Mean nearest-neighbour distance and surface energy of films with (311) faces

Using UPET with PET-MAD-S 1.6, we calculated the mean nearest-neighbour distance and surface energy for 13 films with (311) faces. The table shows what came out.

| crystal | crystal structure | film | mean nearest-neighbour distance (Å) | surface energy (J/m²) |
|---|---|---|---|---|
| AuGe2(311) | fluorite | 9.3 Å | 2.58 | 0.741 |
| Mg(311) | fcc | 9.5 Å | 3.12 | 0.824 |
| SrF2(311) | fluorite | 10.4 Å | 2.37 | 1.023 |
| Ag(311) | fcc | 4.9 Å | 2.79 | 1.086 |
| Al2Pd(311) | antifluorite | 8.9 Å | 2.48 | 1.692 |
| Al2Ru(311) | antifluorite | 12.2 Å | 2.44 | 1.803 |
| Cu(311) | fcc | 10.8 Å | 2.47 | 1.862 |
| Cu3Pt(311) | Cu3Au type | 4.4 Å | 2.50 | 1.991 |
| Rh(311) | fcc | 4.6 Å | 2.46 | 2.681 |
| Ta(311) | bcc | 3.5 Å | 2.62 | 2.880 |
| Ir(311) | fcc | 13.9 Å | 2.65 | 2.934 |
| Ru(311) | fcc | 9.2 Å | 2.57 | 3.008 |
| Mn(311) | fcc | 13.6 Å | 2.33 | 3.459 |

In this table the surface energy and the mean nearest-neighbour distance are not related in any clear way.